Density of states near the Fermi level, Drude plasma energy and product of resistivity and mean free path for crystals that contain aluminium

Listed below are 9 crystals that contain aluminium. For each, the density of states near the Fermi level, Drude plasma energy and product of resistivity and mean free path were calculated with r2SCAN+rVV10, using the unnamed plane-wave code.

| crystal | structure | DOS within 0.2 eV of the Fermi level (states/eV per atom) | Drude plasma energy (eV) | resistivity × mean free path (×10⁻¹⁶ Ω m²) |
|---|---|---|---|---|
| TiAlNiCu | F-43m | 0.48 | 3.3 | 16.06 |
| Sc3AlO | Pm-3m | 0.65 | 3.7 | 13.29 |
| AlNi2Cu | P4/mmm | 0.25 | 4.0 | 18.27 |
| Al3Co2Ag | P4/mmm | 0.47 | 4.3 | 13.49 |
| Al3NiRhRu | P4mm | 0.26 | 4.4 | 16.60 |
| Al2NiRu | Heusler | 0.37 | 4.9 | 13.29 |
| AlCuPd2 | P4/mmm | 0.19 | 5.0 | 17.41 |
| Al2CoRu | Heusler | 0.41 | 6.0 | 10.41 |
| Al3Ni2Rh | P-3m1 | 0.54 | 6.3 | 8.02 |

The highest density of states near the Fermi level in the table belongs to Sc3AlO, at 0.65 states/eV per atom. The lowest belongs to AlCuPd2, at 0.19 states/eV per atom. The density of states near the Fermi level and the product of resistivity and mean free path tend to move in opposite directions. Where the density of states near the Fermi level is higher, the product of resistivity and mean free path is mostly smaller.

TiAlNiCu and Al2NiRu go against this tendency. TiAlNiCu has the higher density of states near the Fermi level of the two (0.48 states/eV per atom against 0.37 states/eV per atom). Yet its product of resistivity and mean free path is larger (16.06 ×10⁻¹⁶ Ω m² against 13.29 ×10⁻¹⁶ Ω m²). The 3 crystals that contain copper have a mean density of states near the Fermi level of 0.31 states/eV per atom. The other crystals have a mean of 0.45 states/eV per atom.